### Computed values for films that contain selenium: mean nearest-neighbour distance and surface energy

For 12 films that contain selenium, we collect here the mean nearest-neighbour distance and surface energy as calculated with MACE-MPA-0 using MACE.

| crystal | crystal structure | film | mean nearest-neighbour distance (Å) | surface energy (J/m²) |
|---|---|---|---|---|
| GeSb2Te2Se2(10-11) | R-3m | 10.6 Å | 2.73 | 0.08 |
| NiCuTeSe(11-20) | R3m | 7.3 Å | 2.41 | 0.10 |
| AgSbTeSe(11-20) | P3m1 | 8.5 Å | 2.72 | 0.17 |
| SnPb4Te2Se3(11-20) | R3m | 8.9 Å | 2.92 | 0.18 |
| Cd5TeSe4(100) | I-4m2 | 4.5 Å | 2.63 | 0.19 |
| Pb2SeS(11-20) | R-3m | 8.6 Å | 2.79 | 0.21 |
| PbSe(001) | rock salt | 9.3 Å | 3.02 | 0.22 |
| Sb4Te5Se(010) | Cm | 6.3 Å | 2.80 | 0.27 |
| ZnCd2SeS2(100) | Imm2 | 8.1 Å | 2.42 | 0.31 |
| SnPb2Se3(11-20) | P-3m1 | 6.4 Å | 2.89 | 0.39 |
| Pt3Te2Se4(100) | C2/m | 6.7 Å | 2.52 | 0.50 |
| FeSe2(100) | Pnnm | 21.2 Å | 2.32 | 1.16 |

We find no consistent pattern linking the mean nearest-neighbour distance to the surface energy in this table. The highest surface energy in the table belongs to FeSe2(100) (1.16 J/m²), and the lowest to GeSb2Te2Se2(10-11) (0.08 J/m²).